## Mean nearest-neighbour distance and formation energy for a set of crystals of space group P3m1 that contain tin

We report the mean nearest-neighbour distance and formation energy of 13 crystals of space group P3m1 that contain tin, calculated at the PET-MAD-S 1.6 level with UPET. The mean atomic mass is not a calculated result but follows directly from the formula.

```
crystal        mean nearest-neighbour distance (Å)  formation energy (eV/atom)  mean atomic mass (u)
InAuPdSn                                     2.760                     -0.3645                134.23
AgAuPd2Sn                                    2.692                     -0.1732                127.28
Ge8Sn4Te8Se3S                                2.802                     -0.1584                 97.74
Si4SnC5                                      1.902                     -0.0059                 29.11
SiGe4Sn                                      2.467                      0.0566                 72.89
SiSn7                                        2.754                      0.0784                107.38
SiGe5Sn2                                     2.512                      0.0817                 78.58
GeSn2Pb                                      2.739                      0.1247                129.31
GeSn2Pb3                                     2.812                      0.1609                155.27
Si6SnPb9                                     2.728                      0.3983                134.50
SnC                                          2.185                      0.7308                 65.36
Si3Sn4C9                                     1.855                      0.9083                 41.70
GeSnC4                                       1.806                      1.1442                 39.90
```

GeSn2Pb3 shows the largest mean nearest-neighbour distance in the table, at 2.812 Å, while GeSnC4 shows the smallest, at 1.806 Å. Crystals with a higher mean atomic mass tend to have a larger mean nearest-neighbour distance as well. For Si6SnPb9 and Ge8Sn4Te8Se3S the pattern is reversed: Si6SnPb9 leads in mean atomic mass (134.50 u against 97.74 u), yet its mean nearest-neighbour distance is smaller (2.728 Å against 2.802 Å).